# Computed mean nearest-neighbour distance, density and formation energy for a set of crystals that contain molybdenum

In the table, 15 crystals that contain molybdenum are listed together with their mean nearest-neighbour distance, density and formation energy, obtained from PBE+D3(BJ) calculations performed in GPAW. Mean atomic masses were derived from the formulas and are not outputs of the calculations.

\begin{tabular}{lrrrrr}
\hline
crystal & structure & mean nearest-neighbour distance (Å) & density (g/cm³) & formation energy (eV/atom) & mean atomic mass (u) \\
\hline
WMoAs2I2 & Pm & 2.642 & 8.4 & 0.0046 & 113.9 \\
MoSnSe4 & P-6m2 & 2.640 & 6.6 & -0.2954 & 88.4 \\
TiMo3Te4Se4 & P3m1 & 2.612 & 7.3 & -0.5387 & 96.8 \\
MoSnS4 & P2\_1/m & 2.478 & 4.8 & -0.5927 & 57.1 \\
WMoSe4 & P-6m2 & 2.530 & 8.4 & -0.6229 & 99.3 \\
ReMoS4 & Cm & 2.385 & 6.7 & -0.7248 & 68.4 \\
TiMo3Se8 & Pmm2 & 2.526 & 6.7 & -0.7294 & 80.6 \\
Nb2Mo2TeSe6S & P3m1 & 2.554 & 6.8 & -0.7369 & 84.3 \\
W2Mo2Se5S3 & Pm & 2.455 & 7.7 & -0.7630 & 87.6 \\
WMo2Se3S3 & Cm & 2.441 & 7.1 & -0.8257 & 78.8 \\
MoSeS & C2/m & 2.439 & 6.2 & -0.8519 & 69.0 \\
Ta2Mo2Se3S5 & Pm & 2.453 & 6.9 & -0.9529 & 79.3 \\
NbWMo2S8 & P3m1 & 2.417 & 5.7 & -1.0358 & 60.4 \\
TaNbMo2S8 & P-6m2 & 2.433 & 5.6 & -1.0860 & 60.2 \\
MoSiN2F4 & Amm2 & 1.709 & 3.3 & -1.8176 & 28.5 \\
\hline
\end{tabular}

A broad positive relation between mean atomic mass and mean nearest-neighbour distance is observed: a higher mean atomic mass mostly goes with a larger mean nearest-neighbour distance. This does not hold for MoSeS compared with MoSnS4. With a higher mean atomic mass, 69.0 u versus 57.1 u, MoSeS nonetheless has a smaller mean nearest-neighbour distance, 2.439 Å versus 2.478 Å. The mean nearest-neighbour distances range from 1.709 Å for MoSiN2F4 to 2.642 Å for WMoAs2I2.